Mean nearest-neighbour distance and density of states near the Fermi level across crystals of space group P6_3/mmc

I ran revPBE calculations in GPAW 26.7.0 for 11 crystals of space group P6_3/mmc. The table gives their mean nearest-neighbour distance and density of states near the Fermi level. The mean atomic mass was not calculated. It is read off from the formula of each crystal.

| crystal | mean atomic mass (u) | mean nearest-neighbour distance (Å) | DOS within 0.2 eV of the Fermi level (states/eV per atom) |
|---|---|---|---|
| TaC | 96.5 | 2.15 | 0.45 |
| ZrAs | 83.1 | 2.72 | 0.33 |
| NbC | 52.5 | 2.14 | 0.47 |
| Ti2Ga | 55.2 | 2.67 | 1.22 |
| GaMo2 | 87.2 | 2.62 | 0.88 |
| BeInAs | 66.3 | 2.60 | 0.23 |
| TiC | 29.9 | 2.10 | 0.13 |
| TaGe | 126.8 | 2.57 | 0.86 |
| Li2Ga | 27.9 | 2.70 | 0.36 |
| Al | 27.0 | 2.86 | 0.41 |
| Ag | 107.9 | 2.95 | 0.28 |

The mean nearest-neighbour distance ranges from 2.10 Å for TiC to 2.95 Å for Ag. Density of states near the Fermi level and mean nearest-neighbour distance don't seem to be related here in any clear way.